**Minimum direct gap, electronic permittivity, static permittivity and transverse speed of sound of crystals that contain zinc**

For 8 crystals that contain zinc, the minimum direct gap, electronic permittivity, static permittivity and transverse speed of sound were calculated with PBEsol. The calculations were run in the unnamed code, and the results are collected in the table below.

```
crystal             minimum direct gap (eV)  electronic relative permittivity  static relative permittivity  transverse speed of sound (km/s)
Li2ZnGeTe2Se2 (P1)                    1.494                              7.47                         10.19                              1.72
ZnBe2Cd3Te6 (P1)                      1.355                              8.52                         11.03                              1.92
MgZnSe2 (R3m)                         1.566                              6.04                          8.86                              2.16
Li2ZnSiSe2S2 (C2)                     2.308                              5.35                          8.02                              2.37
ZnCd2C3N6 (C2/m)                      2.401                              4.76                         14.21                              2.41
MgZn4S5 (Imm2)                        2.257                              5.65                          8.53                              2.83
MgZn5S6 (Pmm2)                        2.212                              5.72                          8.61                              2.83
ZnBeGe2N4 (I-4)                       2.379                              5.76                         10.18                              4.58
```

The transverse speed of sound ranges from 1.72 km/s for Li2ZnGeTe2Se2 to 4.58 km/s for ZnBeGe2N4. The minimum direct gap and the transverse speed of sound tend to increase together. The tendency does not hold for Li2ZnSiSe2S2 and MgZn5S6: Li2ZnSiSe2S2 has the larger minimum direct gap, 2.308 eV against 2.212 eV, but a lower transverse speed of sound, 2.37 km/s against 2.83 km/s. With minimum direct gaps of 2.401 eV and 2.379 eV, ZnCd2C3N6 and ZnBeGe2N4 are close in minimum direct gap. In transverse speed of sound they are far apart, at 2.41 km/s and 4.58 km/s. The 3 crystals that contain selenium have a mean transverse speed of sound of 2.08 km/s. For the others, the mean is 2.91 km/s.